### Results for crystals that contain oxygen: transverse speed of sound, longitudinal speed of sound and elastic constant C13

This section reports transverse speed of sound, longitudinal speed of sound and elastic constant C13 of 12 crystals that contain oxygen, computed with PBEsol in ABINIT 10.8.3.

```
crystal    structure  transverse speed of sound (km/s)  longitudinal speed of sound (km/s)  C13 (GPa)
HfGeO4         I-4m2                               2.9                                6.12      140.0
ScGa2InO6      P-3m1                               3.7                                7.15      138.9
AlGaIn2O6      P-6m2                               3.7                                6.95      134.9
ZnO         wurtzite                               2.7                                5.90      108.5
Li2MoGeO6        R-3                               4.7                                7.91      106.7
MgGeO2          R-3m                               3.7                                6.82       95.8
Ba2ZrSnO6     P4/mmm                               3.8                                6.53       84.3
Ba2ZrPbO6     P4/mmm                               3.4                                5.84       74.0
ZrO2        P4_2/nmc                               3.5                                6.90       65.2
Ta2PbO6        P-31m                               2.3                                4.39       59.0
SnPbO3           R-3                               1.7                                2.98       22.0
LiHO             R3m                               3.8                                6.91       17.6
```

Crystals with a higher transverse speed of sound tend to have a higher longitudinal speed of sound as well, though not in every case. A counterexample is Ba2ZrSnO6 against ScGa2InO6: its transverse speed of sound is higher (3.8 km/s against 3.7 km/s), but its longitudinal speed of sound of 6.53 km/s is lower than the 7.15 km/s of ScGa2InO6. The transverse speed of sound ranges from 1.7 km/s for SnPbO3 to 4.7 km/s for Li2MoGeO6. The 3 crystals that contain lead have a mean transverse speed of sound of 2.5 km/s. For the others the mean is 3.6 km/s.

Not all of these crystals are known to be obtainable, and calculations of this kind cannot settle this. Some exist only on paper.